Calculated longitudinal speed of sound, band gap and estimated Vickers hardness of crystals of space group Pm that contain tin

For 8 crystals of space group Pm that contain tin, longitudinal speed of sound, band gap and estimated Vickers hardness were calculated with the unnamed plane-wave code at the PBEsol level, and the results are collected below.

| crystal | longitudinal speed of sound (km/s) | band gap (eV) | estimated Vickers hardness (GPa) |
|---|---|---|---|
| Si7Sn | 7.03 | 0.00 | 8 |
| Ge5SnN8 | 6.53 | 1.53 | 10 |
| Si6SnC | 7.41 | 0.00 | 9 |
| SiGeSn4N8 | 5.75 | 0.82 | 6 |
| Si5SnN8 | 8.79 | 2.94 | 13 |
| Si2Ge3SnN8 | 7.56 | 2.15 | 11 |
| Si2SnN4 | 7.30 | 2.05 | 11 |
| SiGeSnN4 | 6.68 | 1.69 | 10 |

With some exceptions, the crystals whose band gap is larger also show a higher estimated Vickers hardness. Against this trend, SiGeSn4N8 has a larger band gap than Si6SnC (0.82 eV and 0.00 eV), but its estimated Vickers hardness of 6 GPa is lower than the 9 GPa of Si6SnC.

These calculations leave open whether all the crystals can be made, and some are known only on paper.